### Volume per atom and formation energy across a set of crystals that contain germanium

Using GPAW 26.7.0 with PBEsol, the volume per atom and formation energy were calculated for 11 crystals that contain germanium. The table below shows what came out.

```
crystal    structure  volume per atom (Å³)  formation energy (eV/atom)
Ni4HgGe        P-6m2                 12.57                       -0.02
MnGe2         I4/mcm                 14.13                       -0.12
Si7Ge3          Imm2                 20.90                        0.02
Ta2SiGe3          C2                 15.57                       -0.33
Si4GeSn3          P2                 25.29                        0.12
Ni2SiGe       Pmn2_1                 12.50                       -0.48
Al2Pt9Ge       P-3m1                 14.70                       -0.57
W2MoSi5Ge         Cm                 13.63                       -0.42
Si2GeSn        P-6m2                 23.92                        0.11
Ti2Si3Ge        P2/c                 14.26                       -0.62
Si2Ge9Sn          Cm                 23.25                        0.05
```

The volume per atom spans a range from 12.50 Å³ for Ni2SiGe up to 25.29 Å³ for Si4GeSn3. These are the smallest and largest values in the table. There is a tendency in the table: where the formation energy is higher, the volume per atom is usually larger as well. It is a tendency, not a strict law, so some crystals may not follow it.

Ni4HgGe does not follow this pattern. Its formation energy of -0.02 eV/atom is higher than the -0.57 eV/atom of Al2Pt9Ge, yet its volume per atom, 12.57 Å³, is smaller than that of Al2Pt9Ge (14.70 Å³). It helps to compare groups. Among the 3 crystals that contain tin, the volume per atom averages 24.15 Å³, whereas the remaining crystals average 14.78 Å³.